Computed outward shift of the neighbours and maximum shift of a host atom for oxygen vacancies

The table below lists the outward shift of the neighbours and maximum shift of a host atom of 7 oxygen vacancies, all calculated with SevenNet-l3i5 in SevenNet.

| crystal | crystal structure | defect | mean outward shift of neighbours (Å) | max. shift of a host atom (Å) |
|---|---|---|---|---|
| Ir2RuWO8 | Cmmm | O vacancy (next to 2 Ir and 1 Ru), cell of 23 atoms | -0.03 | 0.092 |
| SrBe3O4 | P-62c | O vacancy (5-fold site), cell of 47 atoms | -0.12 | 0.117 |
| ZrHf3O8 | I-42m | O vacancy (next to 1 Hf and 1 Zr), cell of 23 atoms | -0.06 | 0.122 |
| MgGa4CdO8 | F-43m | O vacancy (next to 3 Ga and 1 Mg), cell of 27 atoms | -0.05 | 0.170 |
| NiP2O6 | P-31m | O vacancy, cell of 26 atoms | 0.18 | 0.250 |
| Ti3WO8 | Cmmm | O vacancy (site 2 of 3), cell of 23 atoms | 0.25 | 0.271 |
| Mg2ZnO3 | C2/m | O vacancy (site 2 of 4), cell of 23 atoms | 0.00 | 0.379 |

The largest maximum shift of a host atom in the table belongs to the O vacancy in Mg2ZnO3 (0.379 Å), the smallest to the O vacancy in Ir2RuWO8 (0.092 Å). If the crystals are compared in pairs, the one with the larger maximum shift of a host atom mostly has the larger outward shift of the neighbours too. An exception is found in the O vacancy in ZrHf3O8 and the O vacancy in Ir2RuWO8, where the crystal with the larger maximum shift of a host atom, the O vacancy in ZrHf3O8 (0.122 Å against 0.092 Å), has the smaller outward shift of the neighbours, -0.06 Å against -0.03 Å.